For 12 crystals of space group I4/mmm, the phonon-limited resistivity at 300 K, electron–phonon coupling constant and density were calculated with r2SCAN, using the unnamed plane-wave code, and are collected in the table below.

| crystal | resistivity from phonons at 300 K (μΩ cm) | electron–phonon coupling λ | density (g/cm³) |
|---|---|---|---|
| NiCu3 | 2 | 0.083 | 9.303 |
| ScAg2 | 9 | 0.142 | 7.782 |
| TaNi3 | 10 | 0.158 | 12.346 |
| ScAu2 | 10 | 0.174 | 13.269 |
| ZrCo2Si2 | 12 | 0.212 | 6.635 |
| ScCu2 | 13 | 0.226 | 6.425 |
| Ti2TaW5 | 13 | 0.647 | 15.454 |
| VNi3 | 14 | 0.188 | 8.682 |
| AgPd3 | 15 | 0.438 | 11.468 |
| Pt3W | 18 | 0.392 | 21.018 |
| SrGa4 | 19 | 0.347 | 5.813 |
| TiIr3 | 23 | 0.511 | 18.066 |

As a tendency, a larger electron–phonon coupling constant goes with a higher phonon-limited resistivity at 300 K. A few crystals may depart from it. The trend does not hold for Ti2TaW5 and SrGa4. Although Ti2TaW5 has the larger electron–phonon coupling constant, 0.647 compared with 0.347, its phonon-limited resistivity at 300 K of 13 μΩ cm is lower than that of SrGa4, 19 μΩ cm.